## Results for crystals that contain phosphorus: density and mean nearest-neighbour distance

Here are 9 crystals that contain phosphorus with their density and mean nearest-neighbour distance, calculated with MACE-MPA-0 using MACE. The average atomic mass column needs no calculation beyond the formula itself. Calculations of this kind don't show whether all of these crystals can actually be made, and some of them exist only on paper.

| crystal | density (g/cm³) | mean atomic mass (u) | mean nearest-neighbour distance (Å) |
|---|---|---|---|
| Pd16SbPI2 (I-4) | 10.157 | 105.46 | 2.503 |
| Ba8P4H2O (I4/mmm) | 4.541 | 82.70 | 2.811 |
| InCuPI (I2_12_12_1) | 5.003 | 84.06 | 2.469 |
| AlInAsP (P3m1) | 4.154 | 61.92 | 2.499 |
| Al3AsP2 (P-3m1) | 3.570 | 36.30 | 2.541 |
| AlGa2InP4 (R3m) | 3.779 | 50.64 | 2.413 |
| NbPS (Immm) | 5.300 | 51.98 | 2.488 |
| Ga3AsP2 (Cc) | 4.405 | 57.67 | 2.397 |
| GaInAsP (Pmn2_1) | 4.800 | 72.61 | 2.452 |

Looking at density, Pd16SbPI2 comes out highest at 10.157 g/cm³ and Al3AsP2 lowest at 3.570 g/cm³. Where the mean atomic mass is higher, the density tends to be higher too. Ba8P4H2O doesn't follow this. Its mean atomic mass is higher than that of NbPS (82.70 u against 51.98 u), yet its density, 4.541 g/cm³, is lower than the 5.300 g/cm³ of NbPS. It may look odd that Ba8P4H2O is less dense than NbPS when its atoms are heavier. They just take up more room, 30.24 Å³ per atom against 16.29 Å³, and density is mass divided by that volume.